# Table of maximum atomic spin moments for crystals that contain manganese

The values below are calculated, not measured. They give the maximum atomic spin moments of 7 crystals that contain manganese, from PBEsol runs in GPAW. Note one point about the mean atomic mass. It is taken from the formula, not calculated.

<table>
<tr><th>crystal</th><th>mean atomic mass (u)</th><th>max. spin moment of an atom (μB)</th></tr>
<tr><td>MnSiN2 (Pna2_1)</td><td>27.8</td><td>3.80</td></tr>
<tr><td>Ca3Mn2O7 (Cmcm)</td><td>28.5</td><td>2.60</td></tr>
<tr><td>MnF2 (P4_2/mnm)</td><td>31.0</td><td>4.48</td></tr>
<tr><td>Mn2ZnO4 (I4_1/amd)</td><td>34.2</td><td>3.56</td></tr>
<tr><td>MnAgO2 (Cmcm)</td><td>48.7</td><td>3.52</td></tr>
<tr><td>MnFe5 (P-3m1)</td><td>55.7</td><td>2.11</td></tr>
<tr><td>Cs2MnS2 (Ibam)</td><td>77.0</td><td>4.06</td></tr>
</table>

Of all crystals here, MnF2 has the largest maximum atomic spin moment. Its value is 4.48 μB. The smallest maximum atomic spin moment belongs to MnFe5, with 2.11 μB. For these crystals, the mean atomic mass and the maximum atomic spin moment do not seem to be related.